For this table we took 13 crystals that contain scandium and ran PBEsol calculations in Quantum ESPRESSO to get their Debye temperatures. Unlike the other columns, the mean atomic mass needed no calculation, since the formula fixed it.

| crystal | structure | elastic Debye temperature (K) | mean atomic mass (u) |
|---|---|---|---|
| Sc3AlN4 | Imm2 | 649.6 | 27.23 |
| Sc2Al3InN6 | P-3m1 | 833.3 | 30.81 |
| ScAlCu2O4 | P-3m1 | 512.7 | 32.88 |
| Sc2GaN3 | I4/mmm | 789.4 | 33.61 |
| ScGaN2 | R3m | 486.0 | 35.67 |
| ScS | rock salt | 517.2 | 38.51 |
| YScN2 | R3m | 375.1 | 40.47 |
| Sc2InN3 | I-4m2 | 426.4 | 41.13 |
| ScInN2 | Pmma | 449.8 | 46.95 |
| Sc2AsP | P4/mmm | 469.6 | 48.95 |
| ScNi2 | cubic Laves | 455.2 | 54.11 |
| Ba2ScTaO6 | P4/mmm | 516.9 | 59.66 |
| ScGaCu2 | Heusler | 348.6 | 60.44 |

There was a rough trend the other way round: a higher Debye temperature tended to come with a lower mean atomic mass. An exception we marked was Ba2ScTaO6. Its Debye temperature of 516.9 K was higher than the 375.1 K of YScN2, but its mean atomic mass of 59.66 u came out higher than the 40.47 u of YScN2. The Debye temperature alone did not settle the mean atomic mass. ScS at 517.2 K and Ba2ScTaO6 at 516.9 K were close in Debye temperature, yet their mean atomic masses were 38.51 u and 59.66 u. These calculations could not show whether every one of these crystals can actually be made. Some exist only on paper.